For 11 crystals that contain barium, the minimum direct gaps were calculated with r2SCAN+D3(BJ), using VASP 6.6.1. The results are given in the following table. Before these calculations, the structures were relaxed with PBEsol. The mean atomic mass given in the table was not a result of the calculations but followed directly from the chemical formula.

```
crystal	structure	minimum direct gap (eV)	mean atomic mass (u)
Ba2PbBi2	Cmc2_1	0.4	179.96
Ba2PbAs2	Cmc2_1	0.7	126.34
Ba2PbSb2	Cmc2_1	0.7	145.08
Ba2PbP2	Cmc2_1	0.9	108.76
BaSeS3	P2_1/m	1.2	62.50
Ba5In4Te4S7	Imm2	1.7	94.04
BaSnNCl	R3m	1.9	76.37
Ba3SnS5	I4/mcm	2.0	76.78
BaSn2PbO6	P4/mmm	2.7	67.79
Ba2SnO4	I4/mmm	3.7	65.34
BaSrP4O12	P2/m	5.9	30.05
```

The mean atomic mass and the minimum direct gap tended to move in opposite directions: where the mean atomic mass was higher, the minimum direct gap was usually smaller. An exception to this tendency was Ba3SnS5: its mean atomic mass was higher than that of BaSeS3 (76.78 u against 62.50 u), yet its minimum direct gap was larger (2.0 eV against 1.2 eV).

Averaged over the 3 crystals that contain oxygen, the minimum direct gap was 4.1 eV, compared with 1.2 eV for the remaining crystals. The minimum direct gap ranged from 0.4 eV for Ba2PbBi2 to 5.9 eV for BaSrP4O12.